The c-axis Drude plasma energy and transverse speed of sound of crystals that contain platinum

Below, the c-axis Drude plasma energy and transverse speed of sound of 16 crystals that contain platinum are shown. These values were obtained from PBEsol calculations in VASP 6.6.1.

```
crystal   structure  c-axis Drude plasma energy (eV)  transverse speed of sound (km/s)
NbPtIrRu       P4mm                            3.353                               2.7
BaGa3Pt        I4mm                            3.981                               1.9
Ta2Al3Pt       R-3m                            4.170                               3.3
NbPtRh2      P4/mmm                            4.623                               3.3
PtPb      NiAs type                            5.322                               1.5
CoNiPt2      I4/mmm                            5.637                               2.7
CaPt5        P6/mmm                            5.713                               2.3
AlNiPt         I4mm                            5.846                               2.5
FePt         P4/mmm                            6.094                               2.7
PtSb      NiAs type                            6.273                               1.7
CuPt         P4/mmm                            6.294                               2.1
CdPt         P4/mmm                            8.149                               1.9
SrGa2Pt3     P6/mmm                            8.647                               2.4
AlPt           R-3m                            8.745                               2.2
ZnPt         P4/mmm                            8.832                               2.2
PtRh         P4/mmm                            9.368                               2.7
```

The c-axis Drude plasma energy ranges from 3.353 eV for NbPtIrRu to 9.368 eV for PtRh. Between c-axis Drude plasma energy and transverse speed of sound, no clear connection appears in this table.